### Calculated values of band gaps for a set of crystals that contain oxygen

We ran G0W0@r2SCAN calculations in VASP for 12 crystals that contain oxygen, and the table shows the resulting band gaps. Before these calculations, the crystal structures had been relaxed with HSE06. The mean atomic mass column needs no calculation of its own, since the formula fixes it.

| crystal | structure | mean atomic mass (u) | band gap (eV) |
|---|---|---|---|
| BaTi2PbO6 | Pmm2 | 53.6 | 4.0 |
| In2O3 | R-3c | 55.5 | 2.5 |
| LaInAu2O4 | C2/m | 89.0 | 2.7 |
| KNbO3 | P4mm | 36.0 | 2.9 |
| Ba3ZnP2O | P4/mmm | 79.3 | 1.4 |
| La2ScAlO6 | C2/m | 44.6 | 5.6 |
| BaCu2O2 | I4_1/amd | 59.3 | 2.0 |
| ZrO2 | rutile | 41.1 | 5.3 |
| SnO2 | Pa-3 | 50.2 | 2.7 |
| MgGeO3 | Cmcm | 29.0 | 5.5 |
| ZrSnO4 | P-4m2 | 45.7 | 3.5 |
| W3MoO12 | I4mm | 52.5 | 1.1 |

If you sort by band gap, La2ScAlO6 comes out on top with 5.6 eV, while W3MoO12 sits at the bottom with 1.1 eV. Crystals with a higher mean atomic mass tend to have a smaller band gap, though not in every case. An example that goes the other way: the mean atomic mass of LaInAu2O4 (89.0 u) is higher than that of W3MoO12 (52.5 u), and still LaInAu2O4 has a larger band gap, 2.7 eV compared with 1.1 eV.